The 6 crystals of the WC type that contain lead in the table are listed with their volume per atom and lattice parameter c. These were obtained from calculations with PET-MAD-S 1.6 in UPET. The mean atomic mass is not a calculated result. It follows from the formula.

| crystal | volume per atom (Å³) | mean atomic mass (u) | c (Å) |
|---|---|---|---|
| PbBi | 31.678 | 208.1 | 5.8404 |
| HgPb | 28.198 | 203.9 | 5.2648 |
| CdPb | 27.453 | 159.8 | 5.3361 |
| ZnPb | 24.432 | 136.3 | 4.2756 |
| PbC | 17.010 | 109.6 | 3.2158 |
| LiPb | 23.292 | 107.1 | 4.6116 |

Crystals with a larger volume per atom mostly have a higher mean atomic mass as well. An exception: LiPb, with a larger volume per atom than PbC (23.292 Å³ against 17.010 Å³), has a mean atomic mass of 107.1 u, which is lower than the 109.6 u of PbC. The values ZnPb 24.432 Å³, CdPb 27.453 Å³, HgPb 28.198 Å³ show the volume per atom rising at every step down the group. The volume per atom ranges from 17.010 Å³ for PbC to 31.678 Å³ for PbBi.